For each of 10 aluminium-doped crystals, the table gives the substitution energy and change in volume per atom as calculated with r2SCAN in VASP 6.6.1.

\begin{tabular}{lrrrr}
\hline
crystal & crystal structure & defect & substitution energy (eV) & change in volume (\%) \\
\hline
SiO2 & C2/c & Al-doped, cell of 24 atoms & 2.5 & 3.3 \\
SiGe & I-4m2 & Al-doped, cell of 30 atoms & 0.6 & 0.9 \\
Si5Ge6Sn & Pm & Al-doped, cell of 24 atoms & 0.2 & 0.8 \\
SiGe3 & P-6m2 & Al-doped, cell of 32 atoms & 0.3 & 0.7 \\
Si & Ia-3 & Al-doped, cell of 32 atoms & 0.6 & 0.3 \\
Mg2Cd4TeSe5 & P3m1 & Al-doped, cell of 48 atoms & 2.3 & 0.1 \\
Cd2Hg2Te3Se & R3m & Al-doped, cell of 32 atoms & -0.4 & -0.4 \\
Li2CdPb & Heusler & Al-doped, cell of 32 atoms & 0.5 & -0.8 \\
Ga4GeO8 & C2/m & Al-doped, cell of 26 atoms & -3.1 & -1.5 \\
SiSnC2 & R3m & Al-doped, cell of 28 atoms & -1.9 & -2.2 \\
\hline
\end{tabular}

The changes in volume per atom and substitution energies broadly rise together: crystals with a larger change in volume per atom mostly show a higher substitution energy. One departure from the tendency involves Al-doped Si5Ge6Sn and Al-doped Mg2Cd4TeSe5. Although Al-doped Si5Ge6Sn has the larger change in volume per atom of the two, at 0.8 % against 0.1 %, its substitution energy of 0.2 eV is lower than the 2.3 eV of Al-doped Mg2Cd4TeSe5. Of the crystals listed, Al-doped SiO2 has the highest substitution energy (2.5 eV) and Al-doped Ga4GeO8 the lowest substitution energy (−3.1 eV). Each defect is neutral. Its energy is given for exchange of atoms with the pure elements.